# Poisson's ratio, minimum direct gap, elastic constant C33 and static permittivity in a set of crystals of three elements

Here I have collected Poisson's ratio, minimum direct gap, elastic constant C33 and static permittivity for 6 crystals of three elements. All values were calculated with PBEsol, using Quantum ESPRESSO.

| crystal | structure | Poisson's ratio | minimum direct gap (eV) | C33 (GPa) | static relative permittivity |
|---|---|---|---|---|---|
| BeGeN2 | I-42d | 0.210 | 3.2 | 344 | 9.48 |
| CaSb2O6 | P-31m | 0.282 | 3.1 | 107 | 9.76 |
| YCuO2 | P6_3/mmc | 0.377 | 2.7 | 290 | 11.04 |
| HfTiS4 | I-4 | 0.232 | 2.0 | 27 | 9.01 |
| Hf2SN2 | P6_3/mmc | 0.309 | 1.9 | 281 | 19.80 |
| Al4AsP3 | P-4m2 | 0.273 | 1.4 | 122 | 10.81 |

The highest Poisson's ratio in the table belongs to YCuO2 (0.377), the lowest to BeGeN2 (0.210). On the whole, the Poisson's ratio rises with the static permittivity: where the static permittivity is higher, the Poisson's ratio is mostly higher too. BeGeN2 and HfTiS4 go against this tendency. BeGeN2 has the higher static permittivity (9.48 against 9.01), yet its Poisson's ratio is lower (0.210 against 0.232).